## Net spin moment per atom and density of states near the Fermi level for a set of films that contain arsenic

For 7 films that contain arsenic, the net spin moment per atom and density of states near the Fermi level were calculated with PBE, using GPAW 26.7.0, and are given below. The geometries used here came from an earlier relaxation with PBEsol.

| crystal | crystal structure | film | net moment per atom (μB) | DOS within 0.2 eV of the Fermi level (states/eV per atom) |
|---|---|---|---|---|
| MnCuAs(100) | P4/nmm | 3.5 Å | 1.10 | 0.68 |
| Mn3CuAs2(100) | – | 7 Å, Cu at the surface | 1.31 | 0.67 |
| Mn3FeAs2(100) | – | 7 Å, Fe at the surface | 1.67 | 0.81 |
| MnAs(100) | Pnma | 10.8 Å | 1.22 | 0.54 |
| Fe2As(100) | P4/nmm | 8.9 Å | 1.30 | 0.91 |
| Mn2As(100) | – | 7 Å, Mn at the surface | 1.72 | 0.71 |
| Fe2AsI(11-20) | P-6m2 | 7.5 Å | 1.25 | 0.97 |

The net spin moments per atom did not follow the densities of states near the Fermi level in any clear way. No crystal in the table had a density of states near the Fermi level above that of Fe2AsI(11-20), which was 0.97 states/eV per atom, or below that of MnAs(100), which was 0.54 states/eV per atom. A mean density of states near the Fermi level of 0.90 states/eV per atom was found for the 3 crystals that contain iron, compared with 0.65 states/eV per atom for the remaining ones.